For 6 crystals of space group P-3m1, we calculated the net spin moment per atom and Fermi velocity with AM05, using Quantum ESPRESSO. The results are collected in the table below. Relaxation of the crystal structures had been carried out earlier, with PBEsol. The mean atomic mass needs no calculation, since it follows from the chemical formula alone.

| crystal | mean atomic mass (u) | net moment per atom (μB) | mean Fermi velocity (×10⁵ m/s) |
|---|---|---|---|
| HfCrSb2 | 118.5 | 0.7 | 3.480 |
| CrCoTe2 | 91.5 | 1.1 | 2.804 |
| CrNiTe2 | 91.5 | 0.7 | 3.876 |
| CrFeTe2 | 90.8 | 1.0 | 3.685 |
| MnCrTe2 | 90.5 | 1.8 | 3.197 |
| TiCrSb2 | 85.8 | 0.5 | 2.267 |

For these crystals, knowing the net spin moment per atom says little about the Fermi velocity. The largest net spin moment per atom in the table belongs to MnCrTe2 (1.8 μB), and the smallest to TiCrSb2 (0.5 μB).